The table lists the minimum direct gap and effective electron mass of 13 crystals that contain yttrium, calculated with LDA in CP2K. The crystal structures were relaxed beforehand with PBEsol. Unlike the other columns, the mean atomic mass is not a result of the calculations but of the formula.

<table>
<tr><th>crystal</th><th>minimum direct gap (eV)</th><th>mean atomic mass (u)</th><th>electron mass (mₑ)</th></tr>
<tr><td>Y5Ga2N7 (R3m)</td><td>1.18</td><td>49</td><td>0.180</td></tr>
<tr><td>YScAl2N4 (P4/mmm)</td><td>0.34</td><td>30</td><td>0.249</td></tr>
<tr><td>YAl2InN4 (Pmm2)</td><td>1.22</td><td>39</td><td>0.304</td></tr>
<tr><td>YSc3AlInN6 (Pmm2)</td><td>0.70</td><td>37</td><td>0.350</td></tr>
<tr><td>Y2Sc2InN5 (C2/m)</td><td>1.18</td><td>45</td><td>0.354</td></tr>
<tr><td>YSc4In2N7 (Cm)</td><td>0.78</td><td>43</td><td>0.362</td></tr>
<tr><td>Y2InN3 (P-3m1)</td><td>1.89</td><td>56</td><td>0.405</td></tr>
<tr><td>YAlO3 (R32)</td><td>4.19</td><td>33</td><td>0.489</td></tr>
<tr><td>RbYO2 (R-3m)</td><td>3.55</td><td>52</td><td>0.550</td></tr>
<tr><td>YSc2AlO6 (P-6m2)</td><td>3.28</td><td>30</td><td>0.607</td></tr>
<tr><td>YSc2Ga2N5 (I-4m2)</td><td>1.82</td><td>39</td><td>0.806</td></tr>
<tr><td>LaY3O6 (Cm)</td><td>4.11</td><td>50</td><td>0.928</td></tr>
<tr><td>YSc3B2N6 (Cm)</td><td>2.21</td><td>27</td><td>1.252</td></tr>
</table>

Minimum direct gap: maximum 4.19 eV (YAlO3), minimum 0.34 eV (YScAl2N4). Crystals with a larger effective electron mass mostly have a larger minimum direct gap as well. Counterexample: YSc3B2N6 and YAlO3. Effective electron mass: 1.252 mₑ and 0.489 mₑ. Minimum direct gap: 2.21 eV and 4.19 eV. So YSc3B2N6 has the larger effective electron mass and yet the smaller minimum direct gap. Likewise, YSc4In2N7 has a larger effective electron mass than YAl2InN4 (0.362 mₑ compared with 0.304 mₑ), whereas its minimum direct gap is smaller (0.78 eV compared with 1.22 eV). The 4 crystals that contain oxygen have a mean minimum direct gap of 3.78 eV, the others one of 1.26 eV.